For 12 crystals of space group Fm-3m, the band gap and effective hole mass given below were calculated with PBE, using GPAW. Values of the mean atomic mass were not calculated but follow from the composition stated in the formula.

\begin{tabular}{lrrr}
\hline
crystal & mean atomic mass (u) & band gap (eV) & hole mass (mₑ) \\
\hline
YF3 & 36 & 5.7 & 2.50 \\
Sr2TiSnO6 & 44 & 3.1 & 1.15 \\
K2CuBiCl6 & 56 & 0.9 & 0.49 \\
BaCaHf2O6 & 63 & 3.6 & 1.27 \\
ZrTiPb2O6 & 65 & 2.4 & 0.47 \\
Ba2NbBiO6 & 67 & 2.2 & 0.35 \\
Cs2GePbCl6 & 76 & 1.6 & 0.16 \\
Ba2TaBiS6 & 86 & 1.0 & 0.61 \\
TaPb2BiO6 & 90 & 0.7 & 0.34 \\
Tl3BiF6 & 94 & 1.8 & 0.39 \\
Cs2TlBiBr6 & 116 & 1.7 & 0.18 \\
Cs2LiLaI6 & 117 & 3.0 & 1.07 \\
\hline
\end{tabular}

The largest and smallest values of the band gap are those of YF3 (5.7 eV) and TaPb2BiO6 (0.7 eV). A larger band gap tends to accompany a larger effective hole mass, though not in every case. Ba2NbBiO6 departs from this tendency: its band gap is larger than that of Ba2TaBiS6 (2.2 eV against 1.0 eV), yet its effective hole mass is smaller (0.35 mₑ against 0.61 mₑ). The tendency is also not followed by Cs2TlBiBr6 relative to K2CuBiCl6: with a larger band gap (1.7 eV as opposed to 0.9 eV), Cs2TlBiBr6 has a smaller effective hole mass (0.18 mₑ as opposed to 0.49 mₑ). The 6 crystals that contain bismuth have a mean band gap of 1.4 eV, the others a mean of 3.2 eV.